## Defect formation energy and maximum shift of a host atom for a set of point defects in crystals that contain zirconium

Here we consider 14 point defects in crystals that contain zirconium and report their defect formation energy and maximum shift of a host atom, which were calculated at the PET-OMAD-S level with UPET.

\begin{tabular}{lrrrr}
\hline
crystal & crystal structure & defect & defect formation energy (eV) & max. shift of a host atom (Å) \\
\hline
ZrPtSi & Pnma & Zr interstitial, cell of 25 atoms & 7.70 & 0.897 \\
Zr2Hf2C3N & R-3m & C interstitial, cell of 33 atoms & 3.93 & 0.615 \\
Zr2TaC & P6\_3/mmc & Zr vacancy, cell of 31 atoms & 4.93 & 0.151 \\
Zr2AlN & P6\_3/mmc & H interstitial, cell of 33 atoms & -0.34 & 0.133 \\
ZrTiSi2 & Pmn2\_1 & Ti vacancy, cell of 31 atoms & 3.18 & 0.123 \\
Zr2HfTiSi4 & Pm & Si vacancy (site 1 of 4), cell of 31 atoms & 2.44 & 0.092 \\
Zr3WMo2N6 & R3 & Mo-on-Zr antisite (site 2 of 3), cell of 36 atoms & 2.09 & 0.085 \\
ZrAl3 & I4/mmm & Zr-on-Al antisite (site 1 of 3), cell of 40 atoms & 3.56 & 0.080 \\
ZrTa5C6 & P-3m1 & Ta vacancy (site 1 of 3), cell of 35 atoms & 5.89 & 0.070 \\
ZrHfTiN3 & Imm2 & Ti-on-Hf antisite, cell of 30 atoms & 0.14 & 0.064 \\
ZrW2 & cubic Laves & W vacancy, cell of 23 atoms & 3.61 & 0.055 \\
BaSrZrNbO6 & F-43m & Zr-on-Sr antisite, cell of 40 atoms & 5.74 & 0.047 \\
ZrCu5 & F-43m & Zr vacancy, cell of 23 atoms & 3.47 & 0.043 \\
ZrMo2 & cubic Laves & Mo-on-Zr antisite, cell of 24 atoms & 1.16 & 0.029 \\
\hline
\end{tabular}

There is no evident connection here between the defect formation energy and the maximum shift of a host atom. At one end of the range stands the Zr interstitial in ZrPtSi, with a maximum shift of a host atom of 0.897 Å, and at the other the Mo-on-Zr antisite in ZrMo2, with 0.029 Å. The defect energies are for neutral defects, with atoms exchanged with the pure elements.